Films that contain selenium: electron affinity, minimum direct gap and ionisation energy

For 9 films that contain selenium, I calculated the electron affinity, minimum direct gap and ionisation energy with TPSS in VASP. The results are in the table below. For the structures themselves, I relied on an earlier relaxation with PBE.

```
crystal	crystal structure	film	electron affinity (eV)	minimum direct gap (eV)	ionisation energy (eV)
Mg5TeSe3S(100)	Imm2	6.4 Å	3.16	2.2	5.38
Zn2TeSe(11-20)	P3m1	8.4 Å	3.56	2.0	5.59
Pb2TeSe(11-20)	R-3m	9.0 Å	3.67	1.2	4.81
Sb4Te3Se3(010)	C2/m	8.3 Å	3.94	1.2	5.07
Li3PSe4(100)	I-42m	14.9 Å	3.94	1.6	5.41
ZnCd2Se3(100)	I-4m2	6.4 Å	3.96	1.7	5.63
Cd5TeSe4(100)	I-4m2	8.9 Å	4.19	1.3	5.53
HgSe(110)	zinc blende	11.1 Å	4.94	0.4	5.34
Zr3Ti3Se4O8(001)	–	8 Å, Se at the surface	5.18	1.1	6.26
```

- The minimum direct gap and the electron affinity tend to move in opposite directions: crystals with a larger minimum direct gap mostly show a smaller electron affinity.
- For ZnCd2Se3(100) and Pb2TeSe(11-20) the tendency is reversed. The minimum direct gap is 1.7 eV for ZnCd2Se3(100) and 1.2 eV for Pb2TeSe(11-20), while the electron affinity is 3.96 eV and 3.67 eV, so that the electron affinity of ZnCd2Se3(100) is larger despite its larger minimum direct gap.
- At 2.2 eV, the minimum direct gap of Mg5TeSe3S(100) is the largest in the table. That of HgSe(110), at 0.4 eV, is the smallest.